The following table reports calculated values of the distance to the site's neighbours and change in volume per atom for 9 lead-doped crystals, obtained at the SevenNet-l3i5 level in SevenNet.

```
crystal,crystal structure,defect,mean distance to neighbours (Å),change in volume (%)
AlBN2,P-4m2,"Pb-doped, cell of 32 atoms",2.121,4.027
InN,rock salt,"Pb-doped, cell of 32 atoms",2.462,1.792
SrClF,P4/nmm,"Pb-doped, cell of 24 atoms",2.553,0.533
AlGaNi2,Heusler,"Pb-doped, cell of 32 atoms",2.690,3.561
Ga2TeS2,I4_1md,"Pb-doped, cell of 30 atoms",2.883,4.897
Al5Cu,P-3m1,"Pb-doped, cell of 24 atoms",2.908,4.508
Al2Ga3Sb5,R3m,"Pb-doped, cell of 30 atoms",2.956,2.420
AlInTe3,R-3,"Pb-doped, cell of 30 atoms",3.169,2.804
In,I-43m,"Pb-doped, cell of 29 atoms",3.683,0.661
```

Pb-doped SrClF has the smallest change in volume per atom in the table, 0.533 %, whereas that of Pb-doped Ga2TeS2, 4.897 %, is the largest. Across the table, the distance to the site's neighbours and the change in volume per atom appear largely unrelated. The 3 crystals that contain indium have a mean change in volume per atom of 1.752 %, compared with 3.324 % for the remainder. The comparison of Pb-doped Al5Cu and Pb-doped Al2Ga3Sb5 is instructive: their distances to the site's neighbours, 2.908 Å and 2.956 Å, nearly coincide, yet their changes in volume per atom of 4.508 % and 2.420 % are clearly apart.